This table gives calculated Poisson's ratio and mean nearest-neighbour distance for 8 crystals of space group Amm2 that contain silicon. All values come from MACE-MPA-0 calculations that we run in MACE.

| crystal | Poisson's ratio | mean nearest-neighbour distance (Å) |
|---|---|---|
| Eu2Rh4Si3As | 0.248 | 2.550 |
| ZrSiPb2O6 | 0.311 | 1.925 |
| PdWMoSi3 | 0.342 | 2.561 |
| Nb2Mo2Si5Ge3 | 0.214 | 2.659 |
| Pd3Pt2RuSi3 | 0.366 | 2.435 |
| V2Mo2Si5Ge3 | 0.213 | 2.588 |
| ZrHfCo4Si2Ge2 | 0.297 | 2.373 |
| Ta2Mo2Si5Ge3 | 0.215 | 2.655 |

Of all the crystals here, Pd3Pt2RuSi3 shows the highest Poisson's ratio, at 0.366, while V2Mo2Si5Ge3 shows the lowest Poisson's ratio, at 0.213. The mean nearest-neighbour distance and the Poisson's ratio mostly move in opposite directions: a larger mean nearest-neighbour distance usually comes with a lower Poisson's ratio. The trend breaks for PdWMoSi3 and ZrHfCo4Si2Ge2. Although the mean nearest-neighbour distance of PdWMoSi3 is larger (2.561 Å, compared with 2.373 Å for ZrHfCo4Si2Ge2), the Poisson's ratio of PdWMoSi3 is higher (0.342, compared with 0.297). The series V2Mo2Si5Ge3 0.213, Nb2Mo2Si5Ge3 0.214, Ta2Mo2Si5Ge3 0.215 replaces one element by the next one down its group, and each step raises the Poisson's ratio. Taking the 4 crystals that contain germanium as one group, we obtain a mean Poisson's ratio of 0.235. The other crystals give 0.317.